# Minimum direct gap and Poisson's ratio of crystals of two elements

What follows are calculated minimum direct gap and Poisson's ratio for 10 crystals of two elements. I did the calculations in SIESTA 5.4.2 at the RPBE level. I added the mean atomic mass for comparison, but it comes straight from the formula rather than from the calculations.

| crystal | mean atomic mass (u) | minimum direct gap (eV) | Poisson's ratio |
|---|---|---|---|
| WO3 (ReO3 type) | 57.96 | 1.590 | 0.2653 |
| SnC (zinc blende) | 65.36 | 0.672 | 0.2048 |
| ZnTe (wurtzite) | 96.49 | 1.388 | 0.2857 |
| ZrO2 (I4_1/amd) | 41.07 | 3.982 | 0.3887 |
| MgTe (wurtzite) | 75.95 | 2.504 | 0.3359 |
| GaN (wurtzite) | 41.87 | 1.667 | 0.2421 |
| ZrC (zinc blende) | 51.62 | 0.573 | 0.3784 |
| GaP (wurtzite) | 50.35 | 1.347 | 0.2275 |
| SiC (zinc blende) | 20.05 | 4.574 | 0.1534 |
| TiC (zinc blende) | 29.94 | 0.522 | 0.3834 |

ZrO2 comes out on top in Poisson's ratio at 0.3887, while SiC sits at the bottom with 0.1534. There is no pattern I can make out linking Poisson's ratio to minimum direct gap for these crystals. ZrO2 and TiC have nearly the same Poisson's ratio (0.3887 and 0.3834), but their minimum direct gaps differ clearly: 3.982 eV and 0.522 eV.